We calculated the density and mean nearest-neighbour distance of 9 crystals that contain gallium at the optB86b-vdW level with VASP. The values are listed in the table below. The mean atomic mass is fixed by the chemical formula and is therefore not a result of the calculations.

| crystal | structure | mean atomic mass (u) | density (g/cm³) | mean nearest-neighbour distance (Å) |
|---|---|---|---|---|
| AlGaSbP | P222_1 | 62.36 | 4.18 | 2.4776 |
| GaAlN2 | P3m1 | 31.18 | 4.68 | 1.9145 |
| Ga2Cd3Pt3 | Pmm2 | 132.74 | 12.20 | 2.6119 |
| LiGa | Fd-3m | 38.33 | 4.25 | 2.6898 |
| GaIn2AsP2 | P3m1 | 72.71 | 4.82 | 2.4827 |
| Hf5Ga3 | P6_3/mcm | 137.70 | 11.86 | 2.7519 |
| Ga2PN | P-6m2 | 46.11 | 4.45 | 2.1241 |
| GaInBi2 | P-4m2 | 150.63 | 7.02 | 2.8195 |
| Al7Ga | P4/mmm | 32.32 | 3.24 | 2.8434 |

The density and the mean atomic mass are positively correlated in this set, in that a higher density usually goes together with a higher mean atomic mass. GaAlN2 and AlGaSbP provide a counterexample. The density of GaAlN2 is higher (4.68 g/cm³ against 4.18 g/cm³), but the mean atomic mass of GaAlN2 is lower (31.18 u against 62.36 u). The lower density of AlGaSbP relative to GaAlN2, despite its heavier atoms, follows from its larger volume per atom, 24.76 Å³ compared with 11.05 Å³. Since density is mean atomic mass over volume per atom, the extra volume more than offsets the additional mass. Across the table, the density is highest for Ga2Cd3Pt3 (12.20 g/cm³) and lowest for Al7Ga (3.24 g/cm³).